**Table of density of states near the Fermi level, density and mean nearest-neighbour distance for crystals that contain hafnium**

Using VASP with mBEEF, density of states near the Fermi level, density and mean nearest-neighbour distance were computed for 9 crystals that contain hafnium, and these values make up the table below.

| crystal | structure | DOS within 0.2 eV of the Fermi level (states/eV per atom) | density (g/cm³) | mean nearest-neighbour distance (Å) |
|---|---|---|---|---|
| HfTi2NiSi4 | Pm | 0.526 | 6.22 | 2.4033 |
| ZrHf3N4 | P4/mmm | 0.287 | 12.38 | 2.2399 |
| HfTiSi | P-62m | 0.521 | 8.39 | 2.6302 |
| Hf2C | R-3m | 0.558 | 12.82 | 2.2433 |
| HfTi5Ga4 | P4/m | 1.053 | 6.93 | 2.6104 |
| Zr2HfTiN2 | Amm2 | 0.472 | 8.19 | 2.1724 |
| ZrHf2VN4 | P3m1 | 0.468 | 10.66 | 2.1958 |
| HfTi5Si4 | P4/m | 0.761 | 5.71 | 2.5132 |
| ZrHf2WN4 | P3m1 | 0.323 | 12.89 | 2.1866 |

If the rows are compared pairwise, the one with the higher density of states near the Fermi level usually also has the larger mean nearest-neighbour distance. Compare Zr2HfTiN2 with ZrHf3N4. With 0.472 states/eV per atom against 0.287 states/eV per atom, Zr2HfTiN2 has the higher density of states near the Fermi level, and still its mean nearest-neighbour distance is smaller: 2.1724 Å against 2.2399 Å. Among the crystals, 4 contain zirconium. Their mean density of states near the Fermi level is 0.388 states/eV per atom, while that of the others is 0.684 states/eV per atom.